### The lattice parameter c, birefringence and electronic permittivity of crystals with the rutile structure

None of the numbers in this table were measured. They are the lattice parameter c, birefringence and electronic permittivity of 7 crystals with the rutile structure, computed with r2SCAN in the unnamed code.

```json
[
  {"crystal": "MgH2", "c (Å)": 3.00, "birefringence, extraordinary less ordinary index": 0.0084, "electronic relative permittivity": 3.63},
  {"crystal": "SrCl2", "c (Å)": 4.48, "birefringence, extraordinary less ordinary index": 0.0289, "electronic relative permittivity": 2.46},
  {"crystal": "ZnF2", "c (Å)": 3.13, "birefringence, extraordinary less ordinary index": 0.0317, "electronic relative permittivity": 2.42},
  {"crystal": "SiO2", "c (Å)": 2.67, "birefringence, extraordinary less ordinary index": 0.0469, "electronic relative permittivity": 3.26},
  {"crystal": "GeO2", "c (Å)": 2.87, "birefringence, extraordinary less ordinary index": 0.0806, "electronic relative permittivity": 4.01},
  {"crystal": "ThO2", "c (Å)": 3.75, "birefringence, extraordinary less ordinary index": 0.1118, "electronic relative permittivity": 4.01},
  {"crystal": "HfO2", "c (Å)": 3.22, "birefringence, extraordinary less ordinary index": 0.1244, "electronic relative permittivity": 4.37}
]
```

As a rule of thumb, the birefringence follows the electronic permittivity here. A crystal whose electronic permittivity is higher mostly has a birefringence that is higher. One exception is MgH2. Its electronic permittivity of 3.63 is higher than the 2.42 of ZnF2, but its birefringence, at 0.0084, is lower than that of ZnF2, at 0.0317.

Of all the crystals in the table, HfO2 has the highest electronic permittivity, at 4.37, and ZnF2 has the lowest, at 2.42. On average, the electronic permittivity is 3.91 for the 4 crystals that contain oxygen and 2.84 for the remaining ones.